In this exercise we work with 12 crystals of space group P3m1, whose net spin moment per atom, density and lattice parameter a were computed at the PBE+D3(BJ) level in GPAW 26.7.0.

| crystal | net moment per atom (μB) | density (g/cm³) | a (Å) |
|---|---|---|---|
| TiReMo2S8 | 0.0 | 5.43 | 3.195 |
| NbReMo2S8 | 0.0 | 5.77 | 3.197 |
| TaReMo2S8 | 0.0 | 6.43 | 3.201 |
| Ta2ReMoSe8 | 0.0 | 8.64 | 3.369 |
| VMo3Se3S5 | 0.1 | 5.67 | 3.196 |
| VW3Se3S5 | 0.1 | 7.65 | 3.199 |
| V2Re2TeS7 | 0.1 | 6.66 | 3.173 |
| V2W2TeS7 | 0.1 | 6.43 | 3.194 |
| Hf2VTe3Se3 | 0.1 | 7.65 | 3.696 |
| VMoSe2S2 | 0.1 | 5.65 | 3.214 |
| VPtSe3S | 0.2 | 7.40 | 3.557 |
| YMoSe3 | 0.3 | 5.47 | 3.940 |

Within this table, density and lattice parameter a show no clear relation. Reading down the column, Ta2ReMoSe8 has the highest density, 8.64 g/cm³, and TiReMo2S8 the lowest, 5.43 g/cm³. Not all of the crystals here need be makeable, and calculations of this kind cannot settle that. Some exist only on paper.